# Calculated formation energy and effective electron mass of crystals of space group R3m

For 11 crystals of space group R3m, the formation energy and effective electron mass given below were obtained from r2SCAN calculations performed with VASP.

```
crystal      formation energy (eV/atom)  electron mass (mₑ)
Al3Ga2P5                        −0.6564                0.35
Cd3PbS4                         −0.6878                0.29
Lu2YAlN4                        −1.7747                0.25
MgZn2CdO4                       −1.8085                0.20
Zn3Be2Se4S                      −0.8592                0.18
ZnBe2Cd2Te5                     −0.4502                0.14
Al5Sb3As2                       −0.3636                0.13
Cd5Te4S                         −0.5787                0.11
Cd5Te3Se2                       −0.6202                0.09
In7As3P4                        −0.3735                0.04
AlIn4Sb5                        −0.2337                0.02
```

The highest formation energy in the table is that of AlIn4Sb5, at −0.2337 eV/atom, whereas MgZn2CdO4, at −1.8085 eV/atom, has the lowest. The effective electron mass tends to be smaller where the formation energy is higher, although the trend is not strict. Not all crystals follow this pattern. The formation energy is higher for Al3Ga2P5 (−0.6564 eV/atom) than for MgZn2CdO4 (−1.8085 eV/atom), whereas the effective electron mass of Al3Ga2P5 (0.35 mₑ) is larger than that of MgZn2CdO4 (0.20 mₑ).